# Calculated formation energy, density and mean nearest-neighbour distance of crystals that contain gallium

We calculated the formation energy, density and mean nearest-neighbour distance of 12 crystals that contain gallium with LDA as implemented in SIESTA, and the values are collected in the table.

| crystal | formation energy (eV/atom) | density (g/cm³) | mean nearest-neighbour distance (Å) |
|---|---|---|---|
| MgAlGaO4 (Imma) | -3.04 | 4.5 | 1.9284 |
| Al3Ga3As5N (Pmm2) | -0.36 | 4.6 | 2.3442 |
| GaAgSeS (Cc) | -0.48 | 5.4 | 2.3609 |
| Ga4SbAsP2 (Cm) | -0.28 | 5.0 | 2.3899 |
| AlGa2SbP2 (P3m1) | -0.30 | 4.3 | 2.3932 |
| Ga4TeSe2S (P3m1) | -0.53 | 5.2 | 2.4432 |
| Al4GaAs5 (Imm2) | -0.47 | 4.1 | 2.4439 |
| Al3Ga4As7 (P1) | -0.40 | 4.7 | 2.4452 |
| Ga3Sb2P (P3m1) | -0.15 | 5.3 | 2.4903 |
| Ga4Sb3As (Cm) | -0.16 | 5.6 | 2.5419 |
| GaIn2SbAs2 (P3m1) | -0.16 | 5.6 | 2.5759 |
| GaIn6Sb7 (R3) | -0.10 | 5.8 | 2.7451 |

A tendency was seen for the mean nearest-neighbour distance to be larger in crystals with a higher formation energy. An exception was Al3Ga3As5N, whose formation energy of -0.36 eV/atom exceeded the -0.53 eV/atom of Ga4TeSe2S, while its mean nearest-neighbour distance of 2.3442 Å was smaller than the 2.4432 Å of Ga4TeSe2S. The formation energy ranged from -3.04 eV/atom for MgAlGaO4 to -0.10 eV/atom for GaIn6Sb7.

The densities from LDA are typically slightly high, because the volumes it gives are slightly smaller than measured. Whether all of these crystals can actually be made was not addressed by the calculations, and some of them exist only on paper.